Below are the density and density of states near the Fermi level of 17 crystals of space group Amm2. The values come from PBEsol calculations done in GPAW, not from measurement.

```
crystal	density (g/cm³)	DOS within 0.2 eV of the Fermi level (states/eV per atom)
Pd2Pt4Ge3	14.831	0.224
Nb2Co5Ir	11.470	0.875
Ni5AuSn2	11.244	0.601
Pd3PtRu2Si3	10.570	0.553
TaWSi3Ge	10.111	0.242
Au4SiGeSb4	9.935	0.371
Pb7C	9.575	0.409
Co3Pd2MoSi3	8.523	0.739
TiNbCu4	8.224	0.632
VWSi3Ge	8.059	0.337
Ge3Pb4C	7.886	0.267
CdPbTeSe	7.677	0.123
Ag4SiGeSb4	7.335	0.341
Cu4SiGeSb4	7.087	0.452
GeSn	7.029	0.383
VCr3B3C	6.383	0.656
Ba2Zr2Te3Se3	5.965	0.236
```

Of all entries, Pd2Pt4Ge3 has the highest density (14.831 g/cm³), while Ba2Zr2Te3Se3 has the lowest (5.965 g/cm³). No clear tendency links the density of states near the Fermi level to the density in this table. The series Cu4SiGeSb4 7.087 g/cm³, Ag4SiGeSb4 7.335 g/cm³, Au4SiGeSb4 9.935 g/cm³ replaces one element by the next heavier member of its group, and the density grows each time.